### Crystals that contain platinum, with calculated shear modulus, Fermi velocity, transverse speed of sound and bulk modulus

The table below gives shear modulus, Fermi velocity, transverse speed of sound and bulk modulus for 7 crystals that contain platinum, calculated with PBEsol using the unnamed code.

```json
[
  {"crystal": "Al2PtRh", "structure": "C2/m", "shear modulus (GPa)": 69.29, "mean Fermi velocity (×10⁵ m/s)": 5.21, "transverse speed of sound (km/s)": 2.60, "bulk modulus (GPa)": 187.6},
  {"crystal": "NbAlPtRu", "structure": "P4mm", "shear modulus (GPa)": 89.53, "mean Fermi velocity (×10⁵ m/s)": 3.93, "transverse speed of sound (km/s)": 2.76, "bulk modulus (GPa)": 227.4},
  {"crystal": "NbPt3", "structure": "Cu3Au type", "shear modulus (GPa)": 89.65, "mean Fermi velocity (×10⁵ m/s)": 2.55, "transverse speed of sound (km/s)": 2.22, "bulk modulus (GPa)": 278.9},
  {"crystal": "AlPt3", "structure": "Cu3Au type", "shear modulus (GPa)": 107.79, "mean Fermi velocity (×10⁵ m/s)": 3.86, "transverse speed of sound (km/s)": 2.48, "bulk modulus (GPa)": 253.9},
  {"crystal": "VPt2", "structure": "Immm", "shear modulus (GPa)": 133.73, "mean Fermi velocity (×10⁵ m/s)": 4.69, "transverse speed of sound (km/s)": 2.79, "bulk modulus (GPa)": 278.6},
  {"crystal": "Pt2WMo", "structure": "P4/mmm", "shear modulus (GPa)": 161.03, "mean Fermi velocity (×10⁵ m/s)": 4.16, "transverse speed of sound (km/s)": 2.95, "bulk modulus (GPa)": 311.9},
  {"crystal": "PtRu2", "structure": "CdI2 type", "shear modulus (GPa)": 173.40, "mean Fermi velocity (×10⁵ m/s)": 5.23, "transverse speed of sound (km/s)": 3.32, "bulk modulus (GPa)": 314.7}
]
```

As a rule, the Fermi velocity is higher where the transverse speed of sound is higher. This is a tendency, not a strict law. Pt2WMo and Al2PtRh are an example where the tendency fails: the transverse speed of sound of Pt2WMo is higher (2.95 km/s against 2.60 km/s), and still its Fermi velocity, 4.16 ×10⁵ m/s, is lower than the 5.21 ×10⁵ m/s found for Al2PtRh. The Fermi velocity ranges from 2.55 ×10⁵ m/s for NbPt3 to 5.23 ×10⁵ m/s for PtRu2.